For 9 crystals that contain silicon I calculated the minimum optical phonon frequency, formation energy and maximum zone-centre phonon frequency without LO shift with SevenNet-l3i5, using SevenNet. The results are in the table.

```
crystal,min. optical phonon at Γ (cm⁻¹),formation energy (eV/atom),"max. phonon at Γ, no LO shift (cm⁻¹)"
HfSi4C5 (I-4),154.48,-0.2287,764.18
ScVSi2S2 (P4mm),99.20,-0.8470,331.21
Ti3NbSi4 (Pmmm),-44.57,-0.4846,347.59
SiSnC2 (P3m1),86.95,0.3995,857.57
CoSi (P2_13),175.29,-0.6347,409.34
Ni2Pd2SiGe (P-6),39.50,-0.5520,368.91
PdPtSiGe (Pmc2_1),42.36,-0.5275,353.11
Si3Ge (R3m),111.44,0.0123,438.62
SiGeO4 (C2),35.30,-2.1909,1123.91
```

There was no clear trend between the maximum zone-centre phonon frequency without LO shift and the formation energy in this set. The formation energy ranged from -2.1909 eV/atom for SiGeO4 up to 0.3995 eV/atom for SiSnC2. In the phonon table, a negative frequency stood for an imaginary one, which meant the structure was not stable in this form.